Calculated change in volume per atom and density of states near the Fermi level for 10 point defects in crystals that contain sulfur are tabulated here. Method: LDA, program: VASP.

\begin{tabular}{lrrrr}
\hline
crystal & crystal structure & defect & change in volume (\%) & DOS within 0.4 eV of the Fermi level (states/eV per atom) \\
\hline
TaWSe2S2 & P3m1 & Sb-doped, cell of 24 atoms & 2.248 & 0.354 \\
Pt2Se3S & P3m1 & 16.7\% Sb & 1.776 & 0.273 \\
TaMoSe3S & P3m1 & 16.7\% P & -1.644 & 0.418 \\
CdCoSb2S2 & Pm & Se-doped, cell of 24 atoms & 1.083 & 0.364 \\
TaNbS4 & P6\_3/mmc & 12.5\% As & 1.926 & 0.541 \\
CuS & Cmcm & 16.7\% P & 0.141 & 0.406 \\
TaPbS2 & P6\_3/mmc & 6.25\% O & -1.137 & 0.271 \\
ZrS & P4/nmm & Se-doped, cell of 32 atoms & 0.826 & 0.579 \\
Hg2TeS & R3m & Au-doped, cell of 28 atoms & -1.875 & 0.161 \\
NbWSe2S2 & P-6m2 & 25\% As & -0.862 & 0.411 \\
\hline
\end{tabular}

This table shows no consistent relation between the density of states near the Fermi level and the change in volume per atom. The density of states near the Fermi level of Pt2Se3S with 16.7% Sb is 0.273 states/eV per atom, that of TaPbS2 with 6.25% O is 0.271 states/eV per atom, nearly the same. The change in volume per atom is 1.776 % for Pt2Se3S with 16.7% Sb but -1.137 % for TaPbS2 with 6.25% O. The density of states near the Fermi level is highest for Se-doped ZrS and lowest for Au-doped Hg2TeS, at 0.579 states/eV per atom and 0.161 states/eV per atom.